**Crystals that contain selenium, density and formation energy**

Calculated values, LDA in CP2K 2026.2: density and formation energy for 6 crystals that contain selenium, one row per crystal. The mean atomic mass is fixed by the formula, so it is not part of the calculated results.

| crystal | structure | density (g/cm³) | mean atomic mass (u) | formation energy (eV/atom) |
|---|---|---|---|---|
| CuSe | P6_3/mmc | 6.186 | 71.3 | -0.100 |
| MnSe | NiAs type | 6.433 | 67.0 | -0.403 |
| Mg5Zn2Se7 | Immm | 4.890 | 57.5 | -0.970 |
| Cu3AsSeS3 | R3m | 5.004 | 55.1 | -0.286 |
| SiSeS | Ima2 | 3.128 | 46.4 | -0.543 |
| Ge4Te2SeS | C2/m | 6.058 | 82.1 | -0.145 |

I see a tendency for the formation energy to be higher where the mean atomic mass is higher. I note MnSe as an exception. Against Cu3AsSeS3, it has the higher mean atomic mass (67.0 u against 55.1 u), while its formation energy is lower (-0.403 eV/atom against -0.286 eV/atom). The formation energy runs from -0.970 eV/atom for Mg5Zn2Se7 up to -0.100 eV/atom for CuSe.